The following table summarizes the electronic permittivity, density and lattice parameter a calculated for 11 crystals of space group P3m1 that contain nitrogen, where every calculation used PBE in Quantum ESPRESSO 7.5. Whether each of these crystals can actually be made cannot be decided from such calculations, and some are known only on paper.

```
crystal   electronic relative permittivity  density (g/cm³)   a (Å)
ScGaN2                                 6.6             4.50  3.3880
YScInN3                                9.3             6.16  3.3556
ScAlN2                                 5.8             3.31  3.3380
YAl2GaN4                               6.0             4.40  3.3015
YScGaN3                                9.7             5.68  3.2653
YScAlN3                                9.3             4.87  3.2071
ScGaInN3                               9.7             6.59  3.1985
AlGa2N3                                5.5             5.06  3.1837
MgSiN2                                 4.8             3.01  3.1084
ScBN2                                  7.5             3.38  3.0878
AlBN2                                  4.9             3.26  2.8713
```

Replacing one element by its heavier group neighbour does not change the electronic permittivity in a consistent direction along the series ScBN2 7.5, ScAlN2 5.8, ScGaN2 6.6. Across the table, the electronic permittivity generally follows the density: where the density is higher, the electronic permittivity is usually higher too. This trend does not hold for every pair, however. Of AlGa2N3 and ScBN2, AlGa2N3 has the higher density (5.06 g/cm³ against 3.38 g/cm³), yet its electronic permittivity (5.5) is lower than that of ScBN2 (7.5).